Table of band gap and lattice parameter a, calculated with HSE06 in the unnamed code, covering 17 crystals of space group P2/c. The column of mean atomic mass was worked out from the formulae, not calculated.

```
crystal    band gap (eV)  a (Å)  mean atomic mass (u)
TaGaO4              5.20   4.60                 52.44
NbGaO4              4.75   4.60                 37.77
NiWO4               3.61   4.61                 51.09
MgWO4               4.95   4.69                 45.36
ZnMoO4              3.74   4.70                 37.55
CuWO4               3.07   4.73                 51.90
ScTaO4              5.83   4.80                 48.32
ScNbO4              5.20   4.81                 33.64
TaInO4              5.34   4.84                 59.96
NbInO4              4.87   4.84                 45.29
NbTlO4              3.62   4.97                 60.21
NbBiO4              3.34   5.24                 60.98
NiWSe4              0.00   5.46                 93.07
TaNb2In             0.00   5.58                120.40
MgWS4               0.40   5.74                 56.06
AlGaCu2O4           2.95   5.92                 35.97
MgWSe4              0.00   5.96                 87.34
```

On the whole, crystals with a larger lattice parameter a have a smaller band gap, though not without exception. Compare TaInO4 with NiWO4: TaInO4 has the larger lattice parameter a (4.84 Å against 4.61 Å) but the larger band gap (5.34 eV against 3.61 eV). ScTaO4 and NbGaO4 also go against the trend. ScTaO4 has the larger lattice parameter a (4.80 Å against 4.60 Å), yet its band gap is larger (5.83 eV against 4.75 eV). Replacing one element by the next one down its group lowers the band gap each time: MgWO4 4.95 eV, MgWS4 0.40 eV, MgWSe4 0.00 eV.